### Sulfur interstitials: defect formation energy and maximum shift of a host atom

The following table holds calculated values. It gives the defect formation energy and maximum shift of a host atom for 11 sulfur interstitials. The calculations used PET-OMat-S in UPET.

| crystal | crystal structure | defect | defect formation energy (eV) | max. shift of a host atom (Å) |
|---|---|---|---|---|
| CaSO4 | P6_222 | S interstitial, cell of 37 atoms | 2.509 | 4.37 |
| ZrTiS4 | P2_1/m | S interstitial, cell of 25 atoms | 1.967 | 0.37 |
| CdZnS2 | P-4m2 | S interstitial, cell of 33 atoms | 1.589 | 1.12 |
| NaYS2 | R-3m | S interstitial, cell of 29 atoms | 1.539 | 1.07 |
| MgIn2S4 | spinel | S interstitial, cell of 29 atoms | 1.491 | 0.89 |
| Y2CS | R-3m | S interstitial, cell of 29 atoms | 1.432 | 1.16 |
| SiS2 | I-42d | S interstitial, cell of 25 atoms | 1.386 | 1.00 |
| TaCu3S4 | P-43m | S interstitial, cell of 33 atoms | 1.377 | 1.01 |
| Cd5Se2S3 | R3m | S interstitial, cell of 31 atoms | 1.362 | 1.07 |
| Cd4Se3S | P3m1 | S interstitial, cell of 33 atoms | 1.254 | 1.20 |
| Sn2SeS3 | Ima2 | S interstitial, cell of 25 atoms | 1.165 | 1.20 |

In this table, the maximum shift of a host atom and the defect formation energy show no clear relation. The defect formation energy ranges from 1.165 eV for the S interstitial in Sn2SeS3 to 2.509 eV for the S interstitial in CaSO4. The 3 crystals that contain selenium have a mean defect formation energy of 1.260 eV. The remaining crystals have a mean of 1.661 eV. These defects are uncharged. Their energies refer to atoms exchanged with the pure elements.